Listed here are 11 crystals of space group P6_3/mmc with their formation energy, volume per atom and density of states near the Fermi level, calculated with LDA in GPAW. The column for mean atomic mass is derived from the formula alone.

```
crystal  mean atomic mass (u)  formation energy (eV/atom)  volume per atom (Å³)  DOS within 0.2 eV of the Fermi level (states/eV per atom)
HgTe                    164.1                       -0.01                 32.24                                                        0.5
NbTe2                   116.0                       -0.49                 24.29                                                        0.8
Ta2PC                   101.2                       -0.87                 13.00                                                        0.3
LuTaN2                   96.0                       -1.93                 11.09                                                        0.0
ZrAs                     83.1                       -1.26                 19.40                                                        0.3
Ni2Sn                    78.7                       -0.22                 12.98                                                        0.6
TaBeSi                   72.7                       -0.32                 12.35                                                        0.3
Ni2Ge                    63.3                       -0.35                 11.09                                                        0.6
SrCuP                    60.7                       -0.89                 19.55                                                        0.1
Ni2Si                    48.5                       -0.59                 10.36                                                        0.5
V2PC                     36.2                       -0.80                 10.60                                                        0.5
```

The volume per atom and the mean atomic mass tend to rise together. An exception is SrCuP. Its volume per atom is larger than that of LuTaN2 (19.55 Å³ against 11.09 Å³), but its mean atomic mass is lower: 60.7 u against 96.0 u.

In the series Ni2Si 10.36 Å³, Ni2Ge 11.09 Å³, Ni2Sn 12.98 Å³, the volume per atom increases at every step. The volume per atom ranges from 10.36 Å³ for Ni2Si to 32.24 Å³ for HgTe.